Calculations with PBE in CP2K supplied the mean nearest-neighbour distance and density of states near the Fermi level shown below for 9 crystals of space group I4_1md.

\begin{tabular}{lrr}
\hline
crystal & mean nearest-neighbour distance (Å) & DOS within 0.2 eV of the Fermi level (states/eV per atom) \\
\hline
LaPtGe & 2.76 & 0.64 \\
TaGe & 2.63 & 0.87 \\
LaNiSi & 2.61 & 0.76 \\
WAs & 2.57 & 0.65 \\
MoAs & 2.57 & 0.75 \\
MoP & 2.46 & 0.62 \\
WMoN & 2.10 & 0.63 \\
TiMoN & 2.06 & 0.82 \\
TiMoC & 2.05 & 0.69 \\
\hline
\end{tabular}

The values give no sign of a systematic link between the mean nearest-neighbour distance and the density of states near the Fermi level.